For 11 crystals of space group P-3m1, the table gives the density, formation energy and mean nearest-neighbour distance. These are calculated values, obtained with SevenNet-l3i5 in SevenNet.

| crystal | density (g/cm³) | formation energy (eV/atom) | mean nearest-neighbour distance (Å) |
|---|---|---|---|
| MnCdTe2 | 6.6 | −0.2075 | 2.940 |
| TiCrSb2 | 6.9 | −0.2379 | 2.736 |
| Rb2ZnCuCl6 | 3.2 | −1.3056 | 2.680 |
| NiCu | 9.0 | 0.0114 | 2.483 |
| ZnSn2O3 | 6.9 | −0.9059 | 2.370 |
| FeMoP2 | 6.5 | −0.5570 | 2.325 |
| ZrRuN2 | 7.8 | −0.4041 | 2.259 |
| Rb3Ta2NbO9 | 7.0 | −2.4922 | 2.205 |
| TiNb5N6 | 7.6 | −1.0516 | 2.199 |
| Ca3ZrTi2O9 | 3.9 | −3.0774 | 2.070 |
| LaYAl2O6 | 4.9 | −3.1472 | 1.960 |

There is a tendency for the mean nearest-neighbour distance and the formation energy to rise together: crystals with a larger mean nearest-neighbour distance usually have a higher formation energy. Rb2ZnCuCl6 and ZrRuN2 go against this. Although Rb2ZnCuCl6 has the larger mean nearest-neighbour distance of the two (2.680 Å and 2.259 Å), its formation energy of −1.3056 eV/atom is lower than the −0.4041 eV/atom of ZrRuN2. Likewise, TiCrSb2 has a larger mean nearest-neighbour distance than NiCu (2.736 Å and 2.483 Å), while its formation energy is lower: −0.2379 eV/atom for TiCrSb2 and 0.0114 eV/atom for NiCu. The mean nearest-neighbour distance hardly differs between Rb3Ta2NbO9 (2.205 Å) and TiNb5N6 (2.199 Å). Their formation energies, however, are quite different, −2.4922 eV/atom against −1.0516 eV/atom. Calculations of this kind do not tell us whether all of these crystals can actually be made. Some of them exist only on paper.